## Summary of mean nearest-neighbour distance, maximum atomic spin moment and density of states near the Fermi level for crystals that contain palladium

For 12 crystals that contain palladium, the mean nearest-neighbour distance, maximum atomic spin moment and density of states near the Fermi level were calculated in VASP with AM05, and the table collects the results. The mean atomic mass needed no calculation beyond the formula.

| crystal | structure | mean nearest-neighbour distance (Å) | max. spin moment of an atom (μB) | mean atomic mass (u) | DOS within 0.2 eV of the Fermi level (states/eV per atom) |
|---|---|---|---|---|---|
| NiPd | WC type | 2.5870 | 0.8 | 82.56 | 1.94 |
| CoNi2Pd | F-43m | 2.4745 | 1.9 | 70.68 | 1.47 |
| FeNi5PdRe | P4/mmm | 2.5020 | 3.0 | 80.24 | 1.38 |
| FeCoNi5Pd | P4/mmm | 2.4580 | 2.9 | 64.33 | 1.33 |
| CoPd | WC type | 2.5901 | 1.9 | 82.68 | 1.04 |
| CoPdGe | P4/nmm | 2.3714 | 0.4 | 79.33 | 0.98 |
| Co5Pd | P-6m2 | 2.4320 | 1.7 | 66.85 | 0.89 |
| MnCoPd2 | Pmmm | 2.6309 | 3.6 | 81.68 | 0.86 |
| MnFeNi5Pd | P4/mmm | 2.4943 | 3.2 | 63.83 | 0.78 |
| MnFe2PdPt2 | P4/mmm | 2.6472 | 3.5 | 110.53 | 0.74 |
| FePd | P4/mmm | 2.6416 | 2.9 | 81.13 | 0.65 |
| MnPd | P4/mmm | 2.6658 | 3.8 | 80.68 | 0.46 |

The smallest maximum atomic spin moment in the table belonged to CoPdGe (0.4 μB), the largest to MnPd (3.8 μB). As a tendency, crystals with a larger maximum atomic spin moment also showed a larger mean nearest-neighbour distance. A counterexample was FeCoNi5Pd compared with NiPd. Its maximum atomic spin moment of 2.9 μB exceeded the 0.8 μB of NiPd, but its mean nearest-neighbour distance of 2.4580 Å was smaller than the 2.5870 Å of NiPd. Taken as a group, the 4 crystals that contain manganese averaged 3.5 μB in maximum atomic spin moment, the remaining ones 1.9 μB. Some of these crystals exist only on paper, and the calculations did not show whether all of them can be made.